**Computed density of states near the Fermi level and work function for sheets that contain sulfur**

Listed here are the density of states near the Fermi level and work function of 6 sheets that contain sulfur. Each value was computed with MS2 in GPAW 26.7.0. The crystal structures used here were relaxed beforehand with PBE+D3(BJ).

\begin{tabular}{lrrr}
\hline
crystal & form & DOS within 0.2 eV of the Fermi level (states/eV per atom) & work function (eV) \\
\hline
ReWS4 & 2 layers & 0.454 & 4.37 \\
NbS2 & 3 layers & 0.842 & 6.23 \\
TaS2 & turned 180°, S over a hollow & 0.737 & 6.09 \\
Hf3TaSe5S3 & 2 layers & 0.282 & 5.23 \\
Ta2WS6 & 2 layers & 0.527 & 6.09 \\
TiSnSe2S2 & 2 layers & 0.176 & 5.99 \\
\hline
\end{tabular}

Most pairs of crystals follow one pattern. The one with the larger work function also has the higher density of states near the Fermi level. TiSnSe2S2 and ReWS4 go against this. The work function of TiSnSe2S2 is larger, 5.99 eV against 4.37 eV. Yet its density of states near the Fermi level is lower, 0.176 states/eV per atom against 0.454 states/eV per atom. NbS2 has the largest work function in the table, 6.23 eV. ReWS4 has the smallest work function, 4.37 eV.